Calculations with HSE06@PBE in GPAW 26.7.0 gave the minimum direct gap, ionisation energy and electron affinity of the 19 films with (010) faces shown below. All structures had been relaxed with PBE before these calculations.

```
crystal	crystal structure	film	minimum direct gap (eV)	ionisation energy (eV)	electron affinity (eV)
HfGeO4(010)	Cmmm	6.7 Å	3.673	8.817	5.14
Al3AsP2(010)	Imm2	5.9 Å	1.343	5.792	4.91
GaInN2(010)	Pmc2_1	17.7 Å	1.276	5.875	4.60
Al4As3F3(010)	Cm	5.9 Å	1.946	6.032	4.12
Ag2S(010)	Cmcm	14.8 Å	2.216	6.287	4.07
SiGeN2O(010)	Cc	8.5 Å	3.631	7.490	3.87
MgZnO2(010)	Pmc2_1	5.7 Å	4.057	7.847	3.79
AlGa2As2P(010)	Imm2	8.0 Å	2.197	5.561	3.76
NbBiO4(010)	P2/c	11.5 Å	4.124	7.849	3.75
GaInAsP(010)	Cm	8.3 Å	1.749	5.456	3.71
Pb3TeSeS(010)	Imm2	9.5 Å	1.302	4.847	3.64
GeSnTeS(010)	Cm	4.2 Å	1.925	5.263	3.57
AlGa2SbAs2(010)	Cm	4.2 Å	2.219	5.577	3.42
TaNbO5(010)	P2_1/m	3.9 Å	4.771	7.993	3.30
ZrHfO4(010)	Pc	15.2 Å	5.234	8.200	3.02
LuTaO4(010)	C2/c	10.9 Å	5.666	8.456	2.89
Ba2LaTaO6(010)	C2/m	9.2 Å	3.633	6.244	2.61
HfO2(010)	P2_1/c	10.4 Å	3.316	4.891	1.58
ZrO2(010)	P2_1/c	5.2 Å	3.696	5.091	1.40
```

At the two ends of the range in ionisation energy stand HfGeO4(010), with 8.817 eV, and Pb3TeSeS(010), with 4.847 eV. The minimum direct gap and the ionisation energy broadly increase together across the table. HfO2(010) and GaInN2(010) depart from this. HfO2(010) has the larger minimum direct gap (3.316 eV against 1.276 eV), yet its ionisation energy is lower (4.891 eV against 5.875 eV). Likewise, the minimum direct gap of ZrO2(010) is larger than that of Al4As3F3(010) (3.696 eV against 1.946 eV), but its ionisation energy, at 5.091 eV, is lower than that of Al4As3F3(010) (6.032 eV).